## Memo on density and volume per atom of crystals that contain oxygen

The density and volume per atom of 19 crystals that contain oxygen are tabulated below. I obtained them from calculations with CHGNet 0.3.0, carried out in the chgnet package. The column with the mean atomic mass comes from the formula alone.

| crystal | density (g/cm³) | mean atomic mass (u) | volume per atom (Å³) |
|---|---|---|---|
| ZrHf2TiO8 (P-42m) | 7.84 | 52.0 | 11.02 |
| HfSiO4 (I4_1/a) | 7.57 | 45.1 | 9.89 |
| YTaO4 (P2_1) | 7.49 | 55.6 | 12.34 |
| CoCuPd2O4 (P2/m) | 7.43 | 49.9 | 11.16 |
| Ta2NbVO8 (Cmm2) | 7.24 | 52.8 | 12.11 |
| EuTiO3 (I4/mcm) | 6.81 | 49.6 | 12.09 |
| BaSrZrHfO6 (F-43m) | 6.62 | 59.1 | 14.83 |
| BaSrTiRuO6 (P4mm) | 6.07 | 47.0 | 12.86 |
| CaTi2PbO6 (P4/mmm) | 6.00 | 43.9 | 12.14 |
| LaScCuO4 (I4mm) | 5.96 | 44.5 | 12.40 |
| AlGa3O6 (R3) | 5.69 | 33.2 | 9.68 |
| Ga2O3 (C2/m) | 5.68 | 37.5 | 10.96 |
| MgCd2O3 (Cmc2_1) | 5.67 | 49.5 | 14.52 |
| GdH3O3 (P6_3/m) | 5.33 | 29.8 | 9.26 |
| ZnFe4GeO8 (F-43m) | 5.22 | 35.0 | 11.11 |
| MgCu2O3 (Cmc2_1) | 4.76 | 33.2 | 11.60 |
| Si3GeO8 (P2/m) | 4.66 | 23.7 | 8.46 |
| SO3 (R-3c) | 4.11 | 20.0 | 8.08 |
| BAsO4 (I-4) | 3.45 | 25.0 | 12.00 |

I find the largest volume per atom for BaSrZrHfO6, 14.83 Å³, and the smallest volume per atom for SO3, 8.08 Å³. Crystals with a larger volume per atom tend to have a higher mean atomic mass as well, though not in every case.

Not every crystal fits. Compared with ZrHf2TiO8, CaTi2PbO6 has a larger volume per atom (12.14 Å³ versus 11.02 Å³) but a lower mean atomic mass (43.9 u versus 52.0 u). With values of 12.14 Å³ and 12.00 Å³, CaTi2PbO6 and BAsO4 are almost equal in volume per atom, yet their mean atomic mass differs clearly: 43.9 u against 25.0 u.